Crystals that contain sulfur compared by minimum direct gap and effective hole mass

For 9 crystals that contain sulfur, the minimum direct gap and effective hole mass listed here come from calculations with PW91, carried out in VASP. These calculations started from structures already relaxed with PBE. One column stands apart: the mean atomic mass is read off the formula, not obtained from the calculations.

| crystal | structure | mean atomic mass (u) | minimum direct gap (eV) | hole mass (mₑ) |
|---|---|---|---|---|
| CdHg5S6 | C2 | 108.98 | 1.29 | 1.6 |
| Ag3SbS3 | R3c | 77.36 | 1.53 | 0.6 |
| CsInSO | Pmm2 | 73.95 | 0.50 | 1.2 |
| CsYSO | Pmm2 | 67.47 | 1.50 | 0.9 |
| ZrSn3S8 | R-3m | 58.65 | 0.74 | 1.0 |
| TiSn3S8 | R-3m | 55.04 | 0.59 | 1.0 |
| Ga2CS | R3m | 45.88 | 0.96 | 0.3 |
| AlCuS2 | I-42d | 38.66 | 1.65 | 0.7 |
| CaSO4 | Pmn2_1 | 22.69 | 5.95 | 3.9 |

In this set of crystals, the minimum direct gap does not appear to depend in any clear way on the effective hole mass. The effective hole mass spans a range from 0.3 mₑ for Ga2CS up to 3.9 mₑ for CaSO4.